### The surface energy and mean nearest-neighbour distance of films that contain aluminium

For 11 films that contain aluminium, we calculated the surface energy and mean nearest-neighbour distance with EAM, using LAMMPS 22 Jul 2025, and gathered the results in the table.

\begin{tabular}{lrrrr}
\hline
crystal & crystal structure & film & surface energy (J/m²) & mean nearest-neighbour distance (Å) \\
\hline
Al5Ag(100) & C2/m & 14.0 Å & 0.98 & 2.8288 \\
AlAg(11-20) & WC type & 8.9 Å & 1.12 & 2.7676 \\
TiAl(110) & P4/mmm & 16.0 Å & 1.18 & 2.8127 \\
AlCu4(10-11) & R-3m & 6.8 Å & 1.35 & 2.5034 \\
Al4NiCu2(11-20) & R3m & 4.1 Å & 1.36 & 2.5809 \\
AlCu(11-20) & WC type & 9.8 Å & 1.45 & 2.6200 \\
AlCu3(010) & P2\_1/m & 8.1 Å & 1.50 & 2.5214 \\
Al2Cu3(001) & C2/m & 12.7 Å & 1.56 & 2.5117 \\
Al3Ni2(11-20) & P-3m1 & 8.0 Å & 1.59 & 2.4202 \\
AlFeCo2(110) & P4/mmm & 4.0 Å & 1.66 & 2.4594 \\
AlNi(110) & CsCl type & 12.1 Å & 1.89 & 2.4425 \\
\hline
\end{tabular}

There is a clear tendency here for a larger mean nearest-neighbour distance to come with a lower surface energy. The trend does not hold for AlCu(11-20) and AlCu4(10-11). With 2.6200 Å against 2.5034 Å, AlCu(11-20) is the one whose mean nearest-neighbour distance is larger, but its surface energy is higher (1.45 J/m² against 1.35 J/m²).